# Calculated lattice parameter a and density of states near the Fermi level of crystals with the rock-salt structure

The table lists lattice parameter a and density of states near the Fermi level for 12 crystals with the rock-salt structure, calculated with r2SCAN+D4 in VASP 6.6.1. Only the mean atomic mass is not a calculated quantity, as it is set by the formula.

| crystal | a (Å) | mean atomic mass (u) | DOS within 0.2 eV of the Fermi level (states/eV per atom) |
|---|---|---|---|
| LaBi | 6.640 | 173.94 | 0.09 |
| SiC | 4.016 | 20.05 | 0.09 |
| CdTe | 6.059 | 120.00 | 0.34 |
| AlAs | 5.236 | 50.95 | 0.34 |
| LuS | 5.336 | 103.52 | 0.39 |
| GaSe | 5.446 | 74.35 | 0.40 |
| LuTe | 5.993 | 151.28 | 0.53 |
| LaS | 5.864 | 85.48 | 0.55 |
| TmN | 4.789 | 91.47 | 2.25 |
| TmP | 5.597 | 99.95 | 2.52 |
| TmAs | 5.766 | 121.93 | 2.52 |
| TmSb | 6.187 | 145.34 | 2.56 |

Similar mean atomic mass, different density of states near the Fermi level: CdTe has 120.00 u and 0.34 states/eV per atom, TmAs has 121.93 u and 2.52 states/eV per atom. In this set, the density of states near the Fermi level does not follow the mean atomic mass in any clear way.